# Calculated volume per atom and formation energy of crystals of four elements

Given: the volume per atom and formation energy of 7 crystals of four elements, as calculated with PBEsol in VASP 6.6.1. The formula alone fixes the mean atomic mass, so it is not a result of the calculations.

```
crystal	structure	mean atomic mass (u)	volume per atom (Å³)	formation energy (eV/atom)
Ca8Bi3AsO2	Amm2	75.3	25.1	-1.6218
AlInSb4N6	P3m1	59.4	17.0	0.2683
KHSO4	P2_1/c	19.5	14.2	-1.6686
Sc2CdSnO6	P-6m2	41.7	13.2	-2.2899
Sr2TaGaO6	I4/m	52.2	12.2	-2.8869
TaNb2WO8	P-1	56.5	11.5	-2.4769
ZrHf2SiO8	Pmm2	50.4	10.4	-3.1242
```

At 25.1 Å³, the volume per atom of Ca8Bi3AsO2 is the largest. At 10.4 Å³, that of ZrHf2SiO8 is the smallest. Crystals with a higher formation energy mostly have a larger volume per atom. The tendency does not hold for AlInSb4N6 against Ca8Bi3AsO2. With a formation energy of 0.2683 eV/atom against -1.6218 eV/atom, AlInSb4N6 still has a volume per atom of 17.0 Å³, which is smaller than the 25.1 Å³ of Ca8Bi3AsO2.